**Calculated net spin moment per atom and density of states near the Fermi level for crystals of space group P4mm that contain nickel**

The table lists net spin moment per atom and density of states near the Fermi level for 6 crystals of space group P4mm that contain nickel, calculated with LDA in Quantum ESPRESSO 7.5. The crystal structures had been relaxed with PBEsol before these calculations. The formula alone gives the mean atomic mass. It is not a calculated result.

| crystal | net moment per atom (μB) | mean atomic mass (u) | DOS within 0.2 eV of the Fermi level (states/eV per atom) |
|---|---|---|---|
| Fe4Co2NiPd | 1.90 | 63 | 1.0 |
| Fe3CoNiPt | 1.84 | 80 | 1.1 |
| MnFeNiPt | 1.80 | 91 | 0.9 |
| Fe3NiPtIr | 1.71 | 102 | 1.2 |
| Mn3Ni2Pt3 | 1.27 | 108 | 1.4 |
| Mn3Fe3Ni2 | 0.60 | 56 | 1.3 |

The net spin moment per atom ranges from 0.60 μB for Mn3Fe3Ni2 to 1.90 μB for Fe4Co2NiPd. A higher density of states near the Fermi level tends to go with a smaller net spin moment per atom, with some exceptions. Fe4Co2NiPd is an exception: its density of states near the Fermi level is higher than that of MnFeNiPt (1.0 states/eV per atom against 0.9 states/eV per atom), yet its net spin moment per atom is larger (1.90 μB against 1.80 μB). The mean net spin moment per atom is 1.22 μB among the 3 crystals that contain manganese and 1.82 μB among the others.